### Volume per atom, Poisson's ratio and Debye temperature of crystals of space group Pm-3

Here are 6 crystals of space group Pm-3 with their volume per atom, Poisson's ratio and Debye temperature. The values come from PET-OMat-S calculations run in UPET 0.3.1.

| crystal | volume per atom (Å³) | Poisson's ratio | elastic Debye temperature (K) |
|---|---|---|---|
| Nb6AlIr | 17.50 | 0.31 | 373.2 |
| Ta6AlNi | 17.01 | 0.30 | 307.6 |
| Nb6SnPb | 19.21 | 0.44 | 164.1 |
| Ti6AlNi | 15.86 | 0.32 | 403.7 |
| Mn6FePd | 11.62 | 0.31 | 390.8 |
| Ta6GaPb | 18.48 | 0.40 | 197.4 |

There is a rough inverse trend. A higher Debye temperature usually comes with a smaller volume per atom. This does not hold for Nb6AlIr and Ta6AlNi, though: the Debye temperature of Nb6AlIr is higher (373.2 K compared with 307.6 K), yet its volume per atom is larger than that of Ta6AlNi (17.50 Å³ compared with 17.01 Å³). Nb6SnPb has the largest volume per atom in the table at 19.21 Å³, and Mn6FePd the smallest at 11.62 Å³.